Overview of crystals of four elements with calculated Fermi velocity and density of states near the Fermi level

The values in this table come from r2SCAN+D3(BJ) calculations in VASP and cover the Fermi velocity and density of states near the Fermi level of 6 crystals of four elements. Before these calculations, we relax all crystal structures with PBE+D3(BJ).

| crystal | mean Fermi velocity (×10⁵ m/s) | DOS within 0.2 eV of the Fermi level (states/eV per atom) |
|---|---|---|
| LiDyPCl (R3m) | 0.711 | 0.813 |
| InAgSeO (Pmm2) | 3.966 | 0.187 |
| InHgSeS (P-6m2) | 7.919 | 0.253 |
| GaAgSeS (Amm2) | 9.048 | 0.200 |
| MgCuPCl (R3m) | 6.374 | 0.256 |
| MgCuPI (R3m) | 3.800 | 0.499 |

LiDyPCl marks the lower end of the Fermi velocity values with 0.711 ×10⁵ m/s, and GaAgSeS the upper end with 9.048 ×10⁵ m/s. Crystals with a higher density of states near the Fermi level mostly have a lower Fermi velocity. InHgSeS departs from this tendency: its density of states near the Fermi level is higher than that of InAgSeO (0.253 states/eV per atom against 0.187 states/eV per atom), yet its Fermi velocity is higher (7.919 ×10⁵ m/s against 3.966 ×10⁵ m/s). For the 3 crystals that contain selenium, the mean Fermi velocity comes to 6.978 ×10⁵ m/s. The remaining crystals average 3.628 ×10⁵ m/s.